**Gap between filled and empty levels and defect formation energy of point defects in crystals that contain platinum**

The table gives calculated gap between filled and empty levels and defect formation energy for 6 point defects in crystals that contain platinum. The calculations were done in GPAW 26.7.0 at the PBE+D3(BJ) level.

<table>
<tr><th>crystal</th><th>crystal structure</th><th>defect</th><th>gap between filled and empty levels (eV)</th><th>defect formation energy (eV)</th></tr>
<tr><td>Pt2Sn2SeS7</td><td>P3m1</td><td>Sn interstitial, cell of 37 atoms</td><td>0.000</td><td>0.977</td></tr>
<tr><td>PtSn2S6</td><td>P-3m1</td><td>Sn-on-Pt antisite, cell of 36 atoms</td><td>0.648</td><td>-0.482</td></tr>
<tr><td>HfPtS4</td><td>P2/m</td><td>S interstitial, +1.6% biaxial strain in the (100) plane, cell of 25 atoms</td><td>0.000</td><td>2.376</td></tr>
<tr><td>PtSnSe2S2</td><td>P3m1</td><td>Pt vacancy, cell of 23 atoms</td><td>0.065</td><td>3.288</td></tr>
<tr><td>PtSnS4</td><td>P2/m</td><td>S vacancy (next to 2 Pt and 1 Sn), cell of 23 atoms</td><td>0.273</td><td>2.149</td></tr>
<tr><td>PtSeS</td><td>P3m1</td><td>F interstitial, cell of 25 atoms</td><td>0.000</td><td>-0.970</td></tr>
</table>

The defect formation energy ranges from -0.970 eV for the F interstitial in PtSeS up to 3.288 eV for the Pt vacancy in PtSnSe2S2. In this table we could not see any clear relation between the gap between filled and empty levels and the defect formation energy.